Screening results: band gaps for crystals that contain tellurium

Using GPAW with GLLB-SC, we computed the band gaps for a set of 12 crystals that contain tellurium, listed in the table that follows. All calculations start from structures relaxed earlier with PBE. The mean atomic mass in the table is not a calculated result but follows directly from each formula.

```
crystal               mean atomic mass (u)  band gap (eV)
Cd4TeSeS2 (Pm)                        90.0           0.91
Na2Te (antifluorite)                  57.9           4.47
Mg2Cd2TeSe3 (Pmm2)                    79.7           2.10
Cd8Te3Se4S (P3m1)                    101.9           0.49
SnPb2Te2Se (Imm2)                    144.5           1.23
Zn3Cd3Te4Se2 (P3m1)                  100.1           0.67
CaTe (rock salt)                      83.8           3.20
SrCaTeS (R3m)                         71.8           3.24
CdPbTeSe (R3m)                       131.5           0.52
Zn3BeTe4 (Cc)                         89.4           2.47
MgZnCd2Te4 (Cm)                      103.1           1.88
ZnHg2Te3 (C2)                        141.6           1.20
```

The largest band gap belongs to Na2Te and the smallest band gap to Cd8Te3Se4S, with 4.47 eV and 0.49 eV respectively. Sorting the table by mean atomic mass shows that the band gap mostly goes the other way, so a higher mean atomic mass tends to go with a smaller band gap. Compare SnPb2Te2Se with Cd8Te3Se4S: the mean atomic mass is higher for SnPb2Te2Se (144.5 u against 101.9 u), while the band gap is larger (1.23 eV against 0.49 eV). Of all the crystals, 6 contain selenium. Their mean band gap is 0.99 eV, against 2.74 eV for the remaining ones.